# Table: mean nearest-neighbour distance and surface energy for films with (11-20) faces

The table lists mean nearest-neighbour distance and surface energy for 17 films with (11-20) faces, calculated with PET-OMat-S in UPET 0.3.1.

```
crystal          crystal structure   film  mean nearest-neighbour distance (Å)  surface energy (J/m²)
SiSnC2(11-20)                  R3m  6.6 Å                                1.907                    1.8
GaAlN2(11-20)                 R-3m  4.4 Å                                2.017                    2.5
AlB4As5(11-20)                 R3m  7.0 Å                                2.087                    0.9
Al2PN(11-20)                  R-3m  7.8 Å                                2.097                    0.8
TaMoCN(11-20)                 P3m1  8.8 Å                                2.100                    2.1
WN(11-20)                  WC type  8.5 Å                                2.140                    1.7
In2CS(11-20)                   R3m  5.8 Å                                2.259                    0.8
CoAuSi4(11-20)                R-3m  3.9 Å                                2.296                    1.0
CoCu(11-20)                WC type  9.9 Å                                2.404                    2.0
Al3NiCu(11-20)                P3m1  4.1 Å                                2.442                    1.4
MgHg2S3(11-20)                P3m1  8.2 Å                                2.467                    0.3
CdSnP2(11-20)                 P3m1  4.1 Å                                2.469                    0.4
GaInSbP(11-20)                P3m1  6.3 Å                                2.520                    0.3
AlIn2As3(11-20)               P3m1  6.3 Å                                2.564                    0.5
Mg2AsI(11-20)                 P3m1  8.2 Å                                2.666                    0.4
In2SbAs(11-20)                 R3m  8.9 Å                                2.738                    0.4
AlAg(11-20)                   R-3m  7.4 Å                                2.759                    0.8
```

The surface energy of Al3NiCu(11-20), 1.4 J/m², differs clearly from that of MgHg2S3(11-20), 0.3 J/m², although their mean nearest-neighbour distances are close (2.442 Å and 2.467 Å). As a rule, where the mean nearest-neighbour distance is larger, the surface energy is lower. Not every pair follows the rule. The mean nearest-neighbour distance of AlAg(11-20) is larger than that of MgHg2S3(11-20), 2.759 Å against 2.467 Å, yet its surface energy, 0.8 J/m², is higher than that of MgHg2S3(11-20), 0.3 J/m². The 4 crystals that contain nitrogen have a mean surface energy of 1.8 J/m², the rest 0.8 J/m².